Films with (100) faces that contain oxygen: mean nearest-neighbour distance and surface energy

What this table holds is the mean nearest-neighbour distance and surface energy of 14 films with (100) faces that contain oxygen. None of it is measured: every value comes from MACE-MPA-0 calculations run in MACE 0.3.16.

| crystal | crystal structure | film | mean nearest-neighbour distance (Å) | surface energy (J/m²) |
|---|---|---|---|---|
| SiGeO4(100) | Pmn2_1 | 8.3 Å | 1.7731 | 1.96 |
| MgZn4O5(100) | I-4 | 10.8 Å | 1.9713 | 1.60 |
| SrHf2PbO6(100) | I-42m | 11.4 Å | 2.1437 | 1.07 |
| Hf3SiO8(100) | Cmmm | 9.9 Å | 1.9222 | 1.06 |
| HfO2(100) | Pca2_1 | 5.3 Å | 2.0053 | 0.94 |
| HfSnO4(100) | Cmmm | 13.7 Å | 2.0500 | 0.87 |
| Ca4P2O(100) | I4/mmm | 6.7 Å | 2.5424 | 0.82 |
| ZrHfO4(100) | Pmmn | 3.6 Å | 2.0032 | 0.82 |
| AlCuO2(100) | Pna2_1 | 10.4 Å | 1.7910 | 0.81 |
| ZrGeO4(100) | Cmmm | 9.9 Å | 1.9303 | 0.77 |
| Sr2ZrTiO6(100) | I4/m | 5.7 Å | 2.0256 | 0.76 |
| TiNbO4(100) | Cmmm | 16.6 Å | 1.9515 | 0.58 |
| TaSi2BiO8(100) | I-4m2 | 10.3 Å | 1.7404 | 0.44 |
| TeO2(100) | P4_12_12 | 9.7 Å | 1.8899 | 0.37 |

If you try to line up the surface energies against the mean nearest-neighbour distances, no clear pattern comes out for these crystals. For Ca4P2O(100) and AlCuO2(100) the surface energy barely differs (0.82 J/m², 0.81 J/m²), whereas the mean nearest-neighbour distance clearly does (2.5424 Å, 1.7910 Å). SiGeO4(100) comes out with the highest surface energy in the table, 1.96 J/m², while TeO2(100) has the lowest, 0.37 J/m².